UPET 0.3.1 calculations at the PET-OMAD-S+D3(BJ) level were carried out for 7 crystals of space group I4_1/a, and the resulting lattice parameter c, density and mean nearest-neighbour distance are tabulated below.

```
crystal   c (Å)  density (g/cm³)  mean nearest-neighbour distance (Å)
LaNbO4   11.433             5.88                                 1.97
CaMoO4   11.178             4.46                                 1.88
ZrGeO4   10.458             6.16                                 1.83
ZrSiO4   10.391             5.27                                 1.73
HfGeO4   10.390             8.65                                 1.83
HfSiO4   10.323             7.90                                 1.73
AgO       9.083             8.13                                 2.05
```

Crystals with a larger lattice parameter c tend to have a lower density. Against this trend, the density of LaNbO4 (5.88 g/cm³) is higher than that of CaMoO4 (4.46 g/cm³), even though the lattice parameter c of LaNbO4 (11.433 Å) is larger than that of CaMoO4 (11.178 Å). The lattice parameter c of ZrSiO4 (10.391 Å) is nearly the same as that of HfGeO4 (10.390 Å), but the density differs clearly: 5.27 g/cm³ against 8.65 g/cm³.